This table holds transverse speed of sound and elastic constant C33 for 18 crystals of three elements. The values come from PBE calculations in the unnamed plane-wave code.

| crystal | structure | transverse speed of sound (km/s) | C33 (GPa) |
|---|---|---|---|
| TaNb5N6 | P-62m | 4.87 | 770.8 |
| Nb2SiC | P4/mmm | 4.09 | 435.9 |
| Si4SnC5 | I-4m2 | 6.05 | 332.2 |
| AlInO3 | R3m | 3.91 | 301.5 |
| ScGa3O6 | R3 | 3.76 | 285.2 |
| Zn2NiO3 | P-3m1 | 3.07 | 265.8 |
| Be3CoO4 | I-42m | 5.12 | 254.6 |
| In2CN | R-3m | 3.03 | 248.1 |
| ZrNiP2 | P4/nmm | 3.63 | 245.1 |
| LiNbO3 | R3c | 3.50 | 213.9 |
| Al2PN | P-4m2 | 4.80 | 157.2 |
| TaPO5 | P4/nmm | 3.43 | 130.7 |
| Al3As2P | I-4m2 | 3.63 | 110.1 |
| NdHS | P4/nmm | 2.75 | 85.6 |
| Sn2SeS | R-3m | 2.34 | 75.9 |
| Pb2SeS | R-3m | 1.93 | 74.2 |
| Mg3ZnIn2 | P-62m | 1.56 | 68.2 |
| SiGeO4 | I-4 | 2.92 | 66.5 |

As a rule, a higher transverse speed of sound goes with a higher elastic constant C33 in this table. Al2PN runs against this: its transverse speed of sound is higher than that of Zn2NiO3 (4.80 km/s against 3.07 km/s), but its elastic constant C33 is lower (157.2 GPa against 265.8 GPa). The tendency also fails for Al3As2P and In2CN. Although the transverse speed of sound of Al3As2P is higher (3.63 km/s against 3.03 km/s), its elastic constant C33 is lower (110.1 GPa against 248.1 GPa for In2CN).